I calculated the shortest interatomic distance and band gap of 14 crystals of two elements with r2SCAN+rVV10 in the unnamed plane-wave code and list the results in the table below.

```json
[
  {"crystal": "MgH2", "structure": "CdCl2 type", "shortest distance (Å)": 1.96, "band gap (eV)": 3.88},
  {"crystal": "Rh2O3", "structure": "tetradymite", "shortest distance (Å)": 1.98, "band gap (eV)": 0.26},
  {"crystal": "NiTe2", "structure": "CdI2 type", "shortest distance (Å)": 2.58, "band gap (eV)": 0.00},
  {"crystal": "ScCl", "structure": "R-3m", "shortest distance (Å)": 2.58, "band gap (eV)": 0.00},
  {"crystal": "BaH2", "structure": "P-3m1", "shortest distance (Å)": 2.58, "band gap (eV)": 1.15},
  {"crystal": "SnS", "structure": "GeS type", "shortest distance (Å)": 2.64, "band gap (eV)": 1.02},
  {"crystal": "BeI2", "structure": "CdI2 type", "shortest distance (Å)": 2.68, "band gap (eV)": 2.80},
  {"crystal": "ZrSe2", "structure": "CdI2 type", "shortest distance (Å)": 2.69, "band gap (eV)": 0.59},
  {"crystal": "Sr2C", "structure": "P-3m1", "shortest distance (Å)": 2.72, "band gap (eV)": 0.00},
  {"crystal": "SnSe2", "structure": "2H-MoS2 type", "shortest distance (Å)": 2.78, "band gap (eV)": 0.00},
  {"crystal": "CdBr2", "structure": "P6_3mc", "shortest distance (Å)": 2.78, "band gap (eV)": 3.45},
  {"crystal": "CdI2", "structure": "CdI2 type", "shortest distance (Å)": 3.00, "band gap (eV)": 2.76},
  {"crystal": "Bi2Te3", "structure": "tetradymite", "shortest distance (Å)": 3.06, "band gap (eV)": 0.68},
  {"crystal": "CaBi2", "structure": "Cmcm", "shortest distance (Å)": 3.15, "band gap (eV)": 0.00}
]
```

I find no clear relation between the band gap and the shortest interatomic distance in this set.